### Computed change in volume per atom, distance to the site's neighbours and substitution energy for a set of point defects in crystals that contain indium

Values of change in volume per atom, distance to the site's neighbours and substitution energy are given for 8 point defects in crystals that contain indium. They were obtained from r2SCAN calculations run in VASP.

| crystal | crystal structure | defect | change in volume (%) | mean distance to neighbours (Å) | substitution energy (eV) |
|---|---|---|---|---|---|
| InAlN2 | R3m | Zn-doped, cell of 28 atoms | -2.258 | 2.0139 | 0.9 |
| Sc3InN4 | P4/mmm | C-doped, cell of 32 atoms | 0.702 | 2.2937 | 4.0 |
| Ga2InN3 | R3 | As-doped, cell of 24 atoms | 5.865 | 2.3937 | 1.4 |
| InP | zinc blende | Na-doped, cell of 32 atoms | 0.935 | 2.7035 | 2.5 |
| In2AsP | Pmn2_1 | Sb-doped, cell of 32 atoms | 1.359 | 2.7742 | 0.5 |
| AlIn4Sb4As | R3m | Cd-doped, cell of 30 atoms | -0.530 | 2.7840 | 0.6 |
| LuInAu2 | Heusler | Al-doped, cell of 32 atoms | -0.895 | 2.7919 | -0.2 |
| MgIn7 | Fm-3m | Cd-doped, cell of 32 atoms | 0.402 | 3.3216 | 0.4 |

- Extremes of substitution energy: maximum 4.0 eV (C-doped Sc3InN4), minimum -0.2 eV (Al-doped LuInAu2).
- A higher substitution energy mostly goes with a smaller distance to the site's neighbours in these crystals.
- Counter to this, Na-doped InP combines a higher substitution energy than Zn-doped InAlN2 (2.5 eV against 0.9 eV) with a larger distance to the site's neighbours (2.7035 Å against 2.0139 Å).
- Averaged over the 3 crystals that contain nitrogen, the substitution energy is 2.1 eV. The average over the others is 0.8 eV.

Defects: neutral. Reference for exchanged atoms: the pure elements.